Calculated values of effective electron mass, effective hole mass and mean nearest-neighbour distance across crystals that contain niobium

This data set lists the effective electron mass, effective hole mass and mean nearest-neighbour distance of 7 crystals that contain niobium, all calculated with PBE+D3(BJ) in the unnamed code.

```
crystal,structure,electron mass (mₑ),hole mass (mₑ),mean nearest-neighbour distance (Å)
ScNbS4,I-4,1.523,2.315,2.308
NbAsS4,I-4,0.863,0.492,2.310
Nb2SeS3Br4,Cm,1.290,1.855,2.428
NbSbC2,R3m,0.402,0.474,2.093
NbReMoS6,Cm,0.948,0.779,2.399
NbSbS4,I-4,0.987,0.495,2.341
NbInS4,I-4,0.559,0.986,2.321
```

Of all entries, ScNbS4 has the largest effective hole mass, at 2.315 mₑ, while NbSbC2 has the smallest effective hole mass, at 0.474 mₑ. In general, the effective electron mass follows the effective hole mass: where the effective hole mass is larger, the effective electron mass is usually larger too. An example that runs the other way is NbInS4, whose effective hole mass of 0.986 mₑ is larger than the 0.495 mₑ of NbSbS4, while its effective electron mass, 0.559 mₑ, is smaller than the 0.987 mₑ found for NbSbS4.